Results for crystals that contain phosphorus: volume per atom, minimum direct gap and density

This table holds volume per atom, minimum direct gap and density of 17 crystals that contain phosphorus, each computed with rVV10 using Quantum ESPRESSO.

```
crystal          volume per atom (Å³)  minimum direct gap (eV)  density (g/cm³)
YPbPI2 (P-6m2)                 42.286                      0.8             4.56
ScPbPI2 (P-6m2)                38.800                      0.8             4.60
GaAsP2Te6 (R3)                 31.143                      0.5             5.18
InP (R-3m)                     26.906                      0.3             4.50
AlInP2 (P-4m2)                 23.741                      1.3             3.56
AlBP2 (P-6m2)                  21.873                      1.0             1.89
AlP (R-3m)                     21.684                      0.8             2.22
GaP (R-3m)                     21.303                      1.1             3.92
SrZn2P2 (P-3m1)                21.048                      0.7             4.42
GaP (wurtzite)                 20.985                      1.2             3.98
BP (Fmm2)                      16.993                      0.9             2.04
BP (P-6m2)                     16.663                      0.8             2.08
InB2PN2 (Cm)                   14.792                      1.6             3.66
GaB2PN2 (Cm)                   13.794                      1.7             3.02
AlB2PN2 (Cm)                   13.734                      1.6             2.17
BP (R-3m)                      12.013                      2.5             2.89
PH5C4SO4 (P-1)                 11.712                      2.6             1.70
```

As a rule, though not without exceptions, a crystal with a larger volume per atom also has a higher density. AlBP2 and InB2PN2 run against this: AlBP2 has the larger volume per atom (21.873 Å³ against 14.792 Å³), yet its density is lower, 1.89 g/cm³ against 3.66 g/cm³. Mean atomic mass in u, divided by volume per atom in Å³, then times 1.6605: that is the density in g/cm³. Of all entries, GaAsP2Te6 has the highest density at 5.18 g/cm³, while PH5C4SO4 has the lowest at 1.70 g/cm³. Along BP (R-3m) 2.89 g/cm³, AlP 2.22 g/cm³, GaP (R-3m) 3.92 g/cm³, InP 4.50 g/cm³, one element moves down its group, but the density neither rises nor falls all the way. Averaged over the 7 crystals that contain boron, the density is 2.54 g/cm³, against 3.86 g/cm³ for the remaining ones.